**Calculated maximum shift of a host atom and density of states near the Fermi level of point defects in crystals that contain tantalum**

This table lists the maximum shift of a host atom and density of states near the Fermi level of 7 point defects in crystals that contain tantalum. All values were calculated with PBE in CP2K.

| crystal | crystal structure | defect | max. shift of a host atom (Å) | DOS within 0.4 eV of the Fermi level (states/eV per atom) |
|---|---|---|---|---|
| TaC | P6_3mc | Ta vacancy (site 2 of 2), cell of 31 atoms | 0.640 | 0.4 |
| TiTa2Si4Ge2 | C2 | Si vacancy (next to 2 Ge, 7 Si, 2 Ta and 3 Ti), cell of 26 atoms | 0.132 | 0.4 |
| CaTaO3 | cubic perovskite | O vacancy, cell of 39 atoms | 0.580 | 0.2 |
| Ba2TiTaO6 | P4/mmm | Ba vacancy, cell of 29 atoms | 0.221 | 0.1 |
| TaWMo | P3m1 | Mo-on-Ta antisite, cell of 27 atoms | 0.035 | 0.5 |
| TaSiC2 | P6_3mc | C vacancy (next to 1 Si and 3 Ta), cell of 31 atoms | 0.178 | 0.3 |
| Ta2Si | antifluorite | Si vacancy, cell of 23 atoms | 0.476 | 0.7 |

Of the crystals listed, the Ta vacancy in TaC has the largest maximum shift of a host atom (0.640 Å) and the Mo-on-Ta antisite in TaWMo the smallest (0.035 Å). Knowing the density of states near the Fermi level of a crystal in this table tells you little about its maximum shift of a host atom.